**Computed density of states near the Fermi level and work function of films with (100) faces that contain copper**

The data cover 13 films with (100) faces that contain copper. Their density of states near the Fermi level and work function were computed in GPAW at the PBEsol level. These calculations start from structures relaxed with PBE.

| crystal | crystal structure | film | DOS within 0.2 eV of the Fermi level (states/eV per atom) | work function (eV) |
|---|---|---|---|---|
| CuSe2(100) | Pnnm | 12.7 Å | 0.5 | 5.1 |
| Cu2Pd5(100) | C2/m | 16.4 Å | 1.3 | 5.0 |
| Cu2Pt(100) | C2/m | 11.9 Å | 0.5 | 4.9 |
| Cu6Pt(100) | C2/m | 8.6 Å | 0.4 | 4.7 |
| Al3Co5Cu5Sn2(100) | – | 7 Å, Sn at the surface | 0.9 | 4.5 |
| AlCoCu(100) | I4mm | 7.2 Å | 1.0 | 4.4 |
| AlNiCu(100) | Imm2 | 6.9 Å | 0.6 | 4.4 |
| CoCu(100) | C2/m | 8.2 Å | 1.0 | 4.4 |
| ZnAl4Cu(100) | I422 | 12.4 Å | 0.4 | 4.4 |
| LaCu2Si2(100) | I4/mmm | 8.3 Å | 0.5 | 3.9 |
| LaAl3Cu(100) | I4mm | 6.5 Å | 0.6 | 3.8 |
| TiCu(100) | P4/nmm | 9.4 Å | 0.9 | 3.7 |
| Ti3CuSi2(100) | – | 10 Å, Cu at the surface | 0.9 | 3.1 |

The work function varies without a clear pattern when the crystals are compared by density of states near the Fermi level. Among these crystals, the work function is largest for CuSe2(100) (5.1 eV). It is smallest for Ti3CuSi2(100) (3.1 eV).